# Crystals that contain nitrogen: calculated minimum direct gap and electronic permittivity

For 10 crystals that contain nitrogen, we calculated the minimum direct gap and electronic permittivity with PBE, using VASP 6.6.1. The results are given below. All structures used here were relaxed beforehand with PBEsol.

| crystal | structure | minimum direct gap (eV) | electronic relative permittivity |
|---|---|---|---|
| Sc2AlN3 | P-3m1 | 1.825 | 9.3 |
| Li2SnN2 | P-3m1 | 2.304 | 6.2 |
| Ca2NCl | R-3m | 2.319 | 4.7 |
| Hf3Si3N8 | P-6 | 2.350 | 5.5 |
| Si2CN4 | P2_1/m | 2.432 | 4.8 |
| AlBN2 | C2 | 2.647 | 4.9 |
| ScGaN2 | R-3m | 2.897 | 8.9 |
| MgSiN2 | I-42d | 3.699 | 4.4 |
| Si3N4 | P6_3/m | 4.512 | 4.2 |
| MgSiN2 | Pna2_1 | 4.546 | 4.3 |

Where the minimum direct gap is larger, the electronic permittivity is usually lower. Compared with Ca2NCl, ScGaN2 has a larger minimum direct gap (2.897 eV against 2.319 eV) but a higher electronic permittivity (8.9 against 4.7), contrary to the trend. The 5 crystals that contain silicon have a mean minimum direct gap of 3.508 eV, compared with 2.398 eV for the others.